Crystals that contain copper and their calculated volume per atom and density

All volume per atom and density values for the 8 crystals that contain copper below were calculated in UPET 0.3.1 at the PET-OMat-S level.

| crystal | structure | volume per atom (Å³) | density (g/cm³) |
|---|---|---|---|
| Cu2ZnSnS4 | P-42c | 20.34 | 4.5 |
| Na2Cu2WO6 | C2/m | 12.89 | 5.3 |
| EuCuO2 | R-3m | 16.95 | 6.1 |
| Ta2Cu2P3Cl3 | Amm2 | 18.19 | 6.3 |
| GdGa2Cu | Cmmm | 19.08 | 7.8 |
| Zr3Cu4Pd | Im-3m | 16.39 | 8.0 |
| Cu7Si | Fm-3m | 11.83 | 8.3 |
| CuBiTeO | P4/nmm | 19.97 | 8.7 |

Of all the crystals in the table, CuBiTeO shows the highest density (8.7 g/cm³) and Cu2ZnSnS4 the lowest (4.5 g/cm³). The values give no clear sign that the density depends on the volume per atom here. Dividing the mean atomic mass, in u, by the volume per atom, in Å³, and multiplying by 1.6605 yields the density in g/cm³.